This table contains 11 point defects in crystals that contain magnesium. Their maximum atomic spin moment and gap between filled and empty levels were computed in VASP with LAK. Before the values were calculated, the structures were relaxed with r2SCAN.

| crystal | crystal structure | defect | max. spin moment of an atom (μB) | gap between filled and empty levels (eV) |
|---|---|---|---|---|
| Mg2VBr6 | P-31m | 16.7% Se | 2.4 | 0.8 |
| KMgF3 | cubic perovskite | 25% Cu | 0.8 | 0.0 |
| MgZrTiO5 | Amm2 | 5% N | 0.6 | 1.6 |
| MgSiN2 | Pna2_1 | Mg vacancy, cell of 31 atoms | 0.5 | 0.2 |
| MgZn2O3 | Pmm2 | Zn vacancy (site 1 of 3), cell of 23 atoms | 0.4 | 0.0 |
| Mg4AsBr3Cl2 | P-62m | S-doped, cell of 30 atoms | 0.3 | 1.5 |
| Mg4Te3Se | P-4m2 | P-doped, cell of 32 atoms | 0.3 | 0.8 |
| MgZnO2 | R3m | Zn vacancy, cell of 27 atoms | 0.3 | 0.0 |
| Mg2SeS | R3m | Sb-doped, cell of 28 atoms | 0.3 | 1.3 |
| Mg5ZnO6 | Cmmm | Mg vacancy (site 3 of 3), cell of 23 atoms | 0.2 | 0.0 |
| Mg4Si2GeSnN8 | P1 | Sb-doped, cell of 32 atoms | 0.2 | 0.4 |

Among the crystals, 3 contain zinc. Their mean gap between filled and empty levels is 0.0 eV, against 0.8 eV for the remainder. The values show no evident connection between the maximum atomic spin moment and the gap between filled and empty levels.